# Computed electron affinity and band gap for films that contain arsenic

Here are 9 films that contain arsenic, each with its electron affinity and band gap. The numbers come from calculations with HSE03, run in VASP 6.6.1. The crystal structures were relaxed beforehand with r2SCAN.

| crystal | crystal structure | film | electron affinity (eV) | band gap (eV) |
|---|---|---|---|---|
| Al2Ga3As5(100) | I-4m2 | 4.0 Å | 3.48 | 2.27 |
| Al2In3As5(11-20) | R3m | 4.2 Å | 3.45 | 2.21 |
| GaIn2SbAs2(100) | Imm2 | 4.3 Å | 3.42 | 1.91 |
| Ga3AsN2(110) | Cmc2_1 | 10.3 Å | 3.87 | 1.90 |
| Ga5Sb2As2P(11-20) | R3m | 8.2 Å | 3.79 | 1.33 |
| Ga3Sb2As(100) | I-4m2 | 4.2 Å | 3.83 | 1.28 |
| BAs(110) | zinc blende | 11.8 Å | 4.73 | 0.73 |
| InAs(001) | Pa-3 | 11.3 Å | 4.29 | 0.72 |
| Ga2InAs3(010) | Imm2 | 6.2 Å | 4.76 | 0.53 |

Al2Ga3As5(100) has the largest band gap in the table. The smallest belongs to Ga2InAs3(010). Look down the table, and a pattern appears. A larger band gap generally goes with a smaller electron affinity. The tendency does not hold for Al2Ga3As5(100) and GaIn2SbAs2(100). Of the two, Al2Ga3As5(100) has the larger band gap, at 2.27 eV compared with 1.91 eV. But its electron affinity of 3.48 eV is larger than the 3.42 eV of GaIn2SbAs2(100).